Crystals of space group Imm2, volume per atom, shear modulus and minimum optical phonon frequency

Data: volume per atom, shear modulus and minimum optical phonon frequency of 19 crystals of space group Imm2, each value calculated in SevenNet 0.13.0 with SevenNet-0.

| crystal | volume per atom (Å³) | shear modulus (GPa) | min. optical phonon at Γ (cm⁻¹) |
|---|---|---|---|
| TaVN2 | 10.157 | 106.76 | 148.33 |
| TaMoN2 | 10.800 | 105.37 | 122.43 |
| ZrNbCrN3 | 10.904 | 64.21 | 111.64 |
| CoNiCu2 | 11.301 | 54.74 | 109.42 |
| ScTa2GaO8 | 11.709 | 85.94 | 92.90 |
| ScTa2FeO8 | 11.841 | 83.32 | 100.45 |
| ScGaCu2O4 | 12.284 | 41.89 | 35.12 |
| VW3Si7Ge | 13.705 | 62.20 | 75.15 |
| VW3Si5 | 13.734 | 43.02 | 57.71 |
| VMo3Si4Ge4 | 14.297 | 56.19 | 93.98 |
| Nb2AsP | 17.167 | 57.35 | 73.05 |
| ZrAu7Pt | 18.125 | 11.80 | 41.22 |
| ZrHfNb2W2 | 19.528 | 30.49 | 29.51 |
| SrCaCdPt2 | 24.266 | 18.32 | 58.64 |
| Al3SbAsP | 24.322 | 26.80 | 76.49 |
| AlGa2SbAs2 | 25.663 | 21.40 | 65.90 |
| Cd2SnTe2Se | 28.329 | 16.33 | 14.69 |
| In5Sb2As3 | 32.255 | 13.52 | 36.09 |
| MgHg2Te2S | 32.282 | 9.70 | 10.30 |

A higher shear modulus generally goes with a smaller volume per atom. An exception: Nb2AsP, with a higher shear modulus than ScGaCu2O4 (57.35 GPa against 41.89 GPa), has a volume per atom of 17.167 Å³, which is larger than the 12.284 Å³ of ScGaCu2O4. For the 3 crystals that contain antimony, the volume per atom averages 27.413 Å³, compared with 16.277 Å³ for all others.